**Calculated ionisation energy and maximum atomic spin moment of films that contain manganese**

Here are 7 films that contain manganese with their ionisation energy and maximum atomic spin moment. Every value was computed with PBEsol, and the runs were done in Quantum ESPRESSO.

```json
[
  {"crystal": "Li2MnO2(0001)", "crystal structure": "P-3m1", "film": "15.7 Å", "ionisation energy (eV)": 1.738, "max. spin moment of an atom (μB)": 4.1},
  {"crystal": "MnZnCdTe3(010)", "crystal structure": "Imm2", "film": "4.4 Å", "ionisation energy (eV)": 4.719, "max. spin moment of an atom (μB)": 4.2},
  {"crystal": "MnCdSeS(11-20)", "crystal structure": "R3m", "film": "3.8 Å", "ionisation energy (eV)": 4.766, "max. spin moment of an atom (μB)": 4.0},
  {"crystal": "MnCdTe2(11-20)", "crystal structure": "P3m1", "film": "9.0 Å", "ionisation energy (eV)": 4.806, "max. spin moment of an atom (μB)": 4.3},
  {"crystal": "MnSeO3(100)", "crystal structure": "Pnma", "film": "6.0 Å", "ionisation energy (eV)": 5.165, "max. spin moment of an atom (μB)": 3.9},
  {"crystal": "CaMnO3(100)", "crystal structure": "Pnma", "film": "10.6 Å", "ionisation energy (eV)": 5.469, "max. spin moment of an atom (μB)": 2.3},
  {"crystal": "MnO2(001)", "crystal structure": "Pnma", "film": "4.6 Å", "ionisation energy (eV)": 6.509, "max. spin moment of an atom (μB)": 2.4}
]
```

The ionisation energy and the maximum atomic spin moment pull in opposite directions. A higher ionisation energy usually means a smaller maximum atomic spin moment. Compare MnCdTe2(11-20) with Li2MnO2(0001): the ionisation energy is higher for MnCdTe2(11-20) (4.806 eV against 1.738 eV), while the maximum atomic spin moment is larger (4.3 μB against 4.1 μB). Of all the crystals, 3 contain cadmium. Their mean maximum atomic spin moment is 4.2 μB, against 3.2 μB for the remaining ones.